## Table of lattice parameter a and density of states near the Fermi level for crystals with the fluorite structure

We calculated the lattice parameter a and density of states near the Fermi level of 14 crystals with the fluorite structure with rSCAN, using GPAW 26.7.0, and collected the results in the table below.

| crystal | a (Å) | DOS within 0.2 eV of the Fermi level (states/eV per atom) |
|---|---|---|
| GeSn2 | 6.92 | 0.405 |
| NiSi2 | 5.39 | 0.272 |
| LaH2 | 5.66 | 0.303 |
| RuSi2 | 5.64 | 0.701 |
| PtSn2 | 6.49 | 0.321 |
| IrSi2 | 5.68 | 0.299 |
| IrSn2 | 6.36 | 0.396 |
| ZrH2 | 4.79 | 0.444 |
| HfH2 | 4.70 | 0.392 |
| AuSn2 | 6.74 | 0.513 |
| PdSn2 | 6.48 | 0.367 |
| CoSi2 | 5.32 | 0.323 |
| TiH2 | 4.40 | 0.553 |
| RhSn2 | 6.35 | 0.367 |

For the density of states near the Fermi level, the range runs from 0.272 states/eV per atom for NiSi2 up to 0.701 states/eV per atom for RuSi2. The density of states near the Fermi level does not follow the lattice parameter a in any obvious way here. With lattice parameters a of 5.66 Å and 5.64 Å, LaH2 and RuSi2 are almost level, but the density of states near the Fermi level separates them clearly: 0.303 states/eV per atom against 0.701 states/eV per atom.